## Mean nearest-neighbour distance, density and formation energy of crystals of four elements

For 12 crystals of four elements, the table gives the mean nearest-neighbour distance, density and formation energy as calculated with PBEsol in Quantum ESPRESSO. The mean atomic mass follows from the chemical formula alone and did not need any calculation.

| crystal | mean nearest-neighbour distance (Å) | density (g/cm³) | mean atomic mass (u) | formation energy (eV/atom) |
|---|---|---|---|---|
| CaHfO2F2 (R3m) | 2.1441 | 6.63 | 48.1 | -3.6574 |
| BaCaCl2F2 (R3m) | 2.5744 | 3.38 | 47.7 | -3.1467 |
| Sr4TiRuO8 (Cmmm) | 2.0940 | 5.55 | 44.8 | -2.6958 |
| V2AlGaO8 (P-1) | 1.7932 | 4.81 | 27.2 | -2.4090 |
| ZrHfCd2O6 (Fm-3m) | 2.2022 | 7.25 | 59.1 | -2.2232 |
| Ti2Al3N3O4 (I-4m2) | 1.9196 | 3.65 | 23.6 | -1.4651 |
| SrMgTeSe (R3m) | 2.9341 | 4.78 | 79.6 | -1.4172 |
| Zn6SeSO4 (P-3m1) | 2.2348 | 6.54 | 47.3 | -0.9018 |
| Ti3CoPd2Ge3 (Amm2) | 2.4635 | 8.01 | 70.4 | -0.7121 |
| Cd2SnPb2Se5 (R3m) | 2.8969 | 7.56 | 115.3 | -0.4863 |
| MgAgAuSn (F-43m) | 2.9054 | 9.85 | 112.0 | -0.2315 |
| TiNbW2C4 (Pmm2) | 2.1772 | 10.88 | 69.6 | -0.1928 |

The mean nearest-neighbour distance ranges from 1.7932 Å for V2AlGaO8 to 2.9341 Å for SrMgTeSe. In most cases, a crystal with a larger mean nearest-neighbour distance also has a higher mean atomic mass. Against this tendency, BaCaCl2F2 has a larger mean nearest-neighbour distance than TiNbW2C4 (2.5744 Å against 2.1772 Å) and still a lower mean atomic mass (47.7 u against 69.6 u). A second exception involves SrMgTeSe and Cd2SnPb2Se5. SrMgTeSe has the larger mean nearest-neighbour distance (2.9341 Å against 2.8969 Å), yet its mean atomic mass of 79.6 u is lower than the 115.3 u found for Cd2SnPb2Se5. Calculations of this kind do not show whether all of these crystals can be made, and some of them exist only on paper.